### The effective electron mass and minimum optical phonon frequency of crystals of three elements as calculated

Calculations with PBEsol in GPAW supply the effective electron mass and minimum optical phonon frequency of 11 crystals of three elements, and the table collects the results.

```
crystal            electron mass (mₑ)  min. optical phonon at Γ (cm⁻¹)
NaReO4 (I4_1/amd)               3.044                           −50.75
K4BeSb2 (R-3m)                  0.252                            28.10
Cs3I2Br (C2/m)                  0.281                            35.06
In4AsP3 (Cm)                    0.034                            44.68
Cs2PbCl6 (Fm-3m)                0.464                            45.30
CsGaCl3 (Fm-3m)                 0.307                            46.89
RbAgI2 (P-3m1)                  0.232                            49.36
GaInS2 (Pmn2_1)                 0.269                            51.67
RbLuTe2 (R-3m)                  0.418                            63.36
HfGeO4 (P-42_1m)                0.406                            89.58
VAlC2 (P6_3mc)                  0.628                           116.88
```

VAlC2 stands out with a minimum optical phonon frequency of 116.88 cm⁻¹, the highest in the table, while the minimum optical phonon frequency of NaReO4, at −50.75 cm⁻¹, is the lowest. For this set of crystals, the minimum optical phonon frequency and the effective electron mass vary largely independently of one another. The table lists phonon frequencies, and any negative value among them denotes an imaginary frequency. When such a value appears, the structure is not stable in the form considered.